Calculated mean nearest-neighbour distance, band gap and in-plane Young's modulus of single layers

This table holds calculated mean nearest-neighbour distance, band gap and in-plane Young's modulus for 13 single layers. The method was PBEsol, and the program was the unnamed code.

| crystal | mean nearest-neighbour distance (Å) | band gap (eV) | in-plane Young's modulus (N/m) |
|---|---|---|---|
| PbBr2 | 3.026 | 2.66 | 14.06 |
| Pd2TeSe | 2.504 | 0.00 | 22.21 |
| ZrMoP2Cl2 | 2.456 | 0.00 | 52.07 |
| Sn2Pb2Se3S | 2.690 | 1.03 | 52.31 |
| PbSnS2 | 2.596 | 1.32 | 52.56 |
| Sn2BrN | 2.367 | 0.44 | 56.18 |
| Bi2Sb2Te3Se3 | 2.897 | 0.83 | 56.23 |
| ScSbTe3 | 2.910 | 1.02 | 57.60 |
| NbWTe4 | 2.728 | 0.00 | 58.85 |
| Ta2PdTe5 | 2.712 | 0.00 | 66.26 |
| TiW2Te3Se3 | 2.592 | 0.00 | 70.13 |
| TaNbS4 | 2.454 | 0.00 | 101.40 |
| Si4BrN4Cl3 | 1.999 | 2.68 | 231.32 |

Plotted against the mean nearest-neighbour distance, the band gap shows no clear pattern.